The data set covers 10 tin vacancies. For each crystal it gives outward shift of the neighbours, maximum shift of a host atom and defect formation energy, calculated with SevenNet-0 using SevenNet.

| crystal | crystal structure | defect | mean outward shift of neighbours (Å) | max. shift of a host atom (Å) | defect formation energy (eV) |
|---|---|---|---|---|---|
| Os3Sn15O14 | Cm | Sn vacancy (site 5 of 11), cell of 31 atoms | 0.3 | 0.508 | 2.885 |
| SiSn | R-3m | Sn vacancy (next to 3 Si and 1 Sn), cell of 31 atoms | −0.3 | 0.317 | 2.394 |
| HfSn3O8 | Pmmm | Sn vacancy (site 1 of 3), cell of 23 atoms | 0.1 | 0.099 | 11.621 |
| Ge4SnC3 | P3m1 | Sn vacancy, cell of 31 atoms | 0.0 | 0.244 | 2.537 |
| SiGeSn2O8 | Cmm2 | Sn vacancy (site 1 of 2), cell of 23 atoms | 0.1 | 0.121 | 10.209 |
| SrSnO3 | Imma | Sn vacancy, cell of 29 atoms | 0.1 | 0.286 | 9.926 |
| SiGeSn2 | P3m1 | Sn vacancy (site 3 of 4), cell of 31 atoms | −0.4 | 0.764 | 1.854 |
| SnBiSbTe4 | – | Sn vacancy, sheet, cell of 27 atoms | 0.0 | 0.325 | 0.665 |
| Si2Ge3Sn | P3m1 | Sn vacancy, cell of 23 atoms | −0.4 | 0.461 | 0.873 |
| SiGeSnN4 | Pm | Sn vacancy (site 1 of 2), cell of 27 atoms | −0.2 | 0.498 | 6.351 |

Crystals with a higher defect formation energy mostly have a larger outward shift of the neighbours as well. The Sn vacancy in SiSn and the Sn vacancy in SnBiSbTe4 run against this tendency. The defect formation energy of the Sn vacancy in SiSn is higher, at 2.394 eV against 0.665 eV. Yet its outward shift of the neighbours is smaller, at −0.3 Å against 0.0 Å. A further case runs against the tendency. For the Sn vacancy in HfSn3O8, the defect formation energy is 11.621 eV, and for the Sn vacancy in Os3Sn15O14 it is 2.885 eV. The outward shift of the neighbours of the Sn vacancy in HfSn3O8 is smaller, at 0.1 Å compared to 0.3 Å for the Sn vacancy in Os3Sn15O14.

The defects here are neutral. Atoms are exchanged with the pure elements in computing their energies.